For 11 films with (001) faces, the density of states near the Fermi level and work function given below were obtained from WC calculations performed in GPAW 26.7.0. The calculations used structures previously relaxed with PBEsol.

\begin{tabular}{lrrrr}
\hline
crystal & crystal structure & film & DOS within 0.2 eV of the Fermi level (states/eV per atom) & work function (eV) \\
\hline
Pt(001) & fcc & 15.7 Å & 1.825 & 5.753 \\
YBi(001) & rock salt & 15.6 Å & 0.135 & 4.056 \\
TaB(001) & Cmcm & 6.3 Å & 0.364 & 3.734 \\
SnPb(001) & Pmma & 13.4 Å & 0.708 & 4.077 \\
Co3CuPd(001) & – & 8 Å, Cu at the surface & 1.121 & 4.506 \\
Ta2NbSi6(001) & C222 & 13.1 Å & 0.648 & 4.246 \\
IrO2(001) & rutile & 7.9 Å & 0.838 & 5.078 \\
Li2AgSn2(001) & I4\_1/amd & 14.9 Å & 0.436 & 3.915 \\
TiAu2(001) & – & 13 Å, Au at the surface & 1.053 & 5.252 \\
Fe2Si(001) & I4/mmm & 4.4 Å & 1.089 & 4.618 \\
MnSi(001) & P2\_13 & 8.9 Å & 0.561 & 4.335 \\
\hline
\end{tabular}

The data show a tendency for the work function to be larger in crystals whose density of states near the Fermi level is higher. SnPb(001) and MnSi(001) depart from this tendency. SnPb(001) has the higher density of states near the Fermi level (0.708 states/eV per atom against 0.561 states/eV per atom), yet its work function (4.077 eV) is smaller than that of MnSi(001) (4.335 eV).